For 19 crystals that contain ruthenium, the following table gives the density, formation energy and volume per atom as calculated with PBE in Quantum ESPRESSO. Keep in mind that the mean atomic mass column is taken from the formula, not from the calculations.

| crystal | structure | density (g/cm³) | formation energy (eV/atom) | volume per atom (Å³) | mean atomic mass (u) |
|---|---|---|---|---|---|
| RuWN | P4/nmm | 14.15 | -0.024 | 11.69 | 99.64 |
| Ti4Ru2CN | P-3m1 | 6.95 | -0.840 | 12.53 | 52.45 |
| Al2RuBiO6 | R3 | 7.05 | -1.802 | 10.83 | 46.00 |
| TaRuSe4 | P2_1/c | 8.33 | -0.310 | 19.87 | 99.65 |
| RuGe | zinc blende | 6.96 | 0.536 | 20.72 | 86.85 |
| ZrRu3C | Pm-3m | 9.88 | -0.352 | 13.67 | 81.29 |
| Ba2TiRuO6 | P4/mmm | 6.61 | -2.422 | 13.06 | 51.96 |
| PdRu | P4/mmm | 11.89 | 0.275 | 14.49 | 103.75 |
| TaRuN2 | P-6 | 11.58 | -0.318 | 11.11 | 77.51 |
| Li2AlRu | F-43m | 4.39 | -0.163 | 13.43 | 35.48 |
| PtRu2 | Immm | 15.33 | 0.008 | 14.34 | 132.41 |
| NaRu2BiO6 | P4/mmm | 7.25 | -1.023 | 12.13 | 53.01 |
| NbRu2N3 | P-3m1 | 9.26 | 0.085 | 10.07 | 56.18 |
| Ba2NbRuO6 | Fm-3m | 6.91 | -2.408 | 13.58 | 56.46 |
| MnCoNiRu | Pmmm | 9.68 | 0.072 | 11.74 | 68.41 |
| SrRuO3 | Cmcm | 6.37 | -1.752 | 12.34 | 47.34 |
| TiRu2W | Pmma | 12.18 | -0.286 | 14.79 | 108.46 |
| IrRuO4 | Cmmm | 9.17 | -0.917 | 10.78 | 59.55 |
| ZrCrRu2 | P4/mmm | 9.22 | -0.148 | 15.56 | 86.34 |

- If you sort the crystals by mean atomic mass, the density generally climbs along with it, if not at every single step.
- RuGe goes against this: its mean atomic mass is higher than that of NbRu2N3 (86.85 u against 56.18 u), yet its density is lower (6.96 g/cm³ against 9.26 g/cm³).
- Why is RuGe less dense than NbRu2N3 when its atoms are heavier? They take up more room, with a volume per atom of 20.72 Å³ against 10.07 Å³. Density is the mean atomic mass divided by the volume per atom, and the difference in volume outweighs the difference in mass.
- With mean atomic mass values of 99.64 u and 99.65 u, RuWN and TaRuSe4 are hard to tell apart, but their density of 14.15 g/cm³ and 8.33 g/cm³ sets them clearly apart.